Covered here: 17 crystals that contain hydrogen, each with its volume per atom, shear modulus and minimum direct gap as calculated by PBE in the unnamed code.

| crystal | structure | volume per atom (Å³) | shear modulus (GPa) | minimum direct gap (eV) |
|---|---|---|---|---|
| LaHO | Fddd | 17.563 | 34.56 | 2.37 |
| AgHF2 | R-3m | 14.993 | 4.98 | 1.70 |
| LuHS | P4/nmm | 14.465 | 60.12 | 0.43 |
| RbPH2O4 | P2_1/c | 14.183 | 10.04 | 5.16 |
| RbPH2O4 | Fdd2 | 14.077 | 12.26 | 5.19 |
| Na4LiH5 | I4/mmm | 13.042 | 21.04 | 3.89 |
| InHO | Fddd | 12.335 | 52.41 | 2.31 |
| YHO2 | Pmn2_1 | 11.777 | 55.23 | 4.98 |
| ScHO | Fddd | 11.354 | 56.47 | 2.15 |
| LuHO2 | Pmn2_1 | 11.165 | 62.87 | 4.38 |
| LiAgH2 | Pmn2_1 | 10.680 | 22.16 | 2.02 |
| InHO2 | Pmn2_1 | 10.421 | 59.69 | 1.75 |
| ScHO2 | Pnma | 10.096 | 57.60 | 4.67 |
| CrHO2 | Pnma | 8.296 | 84.75 | 1.50 |
| GaHO2 | Pmn2_1 | 8.240 | 84.61 | 3.01 |
| AlHO2 | Pnma | 7.589 | 110.07 | 5.53 |
| AlHO2 | Pmn2_1 | 7.287 | 129.75 | 5.65 |

Sorting by volume per atom shows a tendency: the larger the volume per atom, the lower the shear modulus, with some departures. LuHS and LiAgH2 run against this tendency: LuHS has the larger volume per atom of the two (14.465 Å³ against 10.680 Å³), yet its shear modulus is higher (60.12 GPa against 22.16 GPa).

Usually, PBE overestimates volumes slightly, so densities come out slightly low.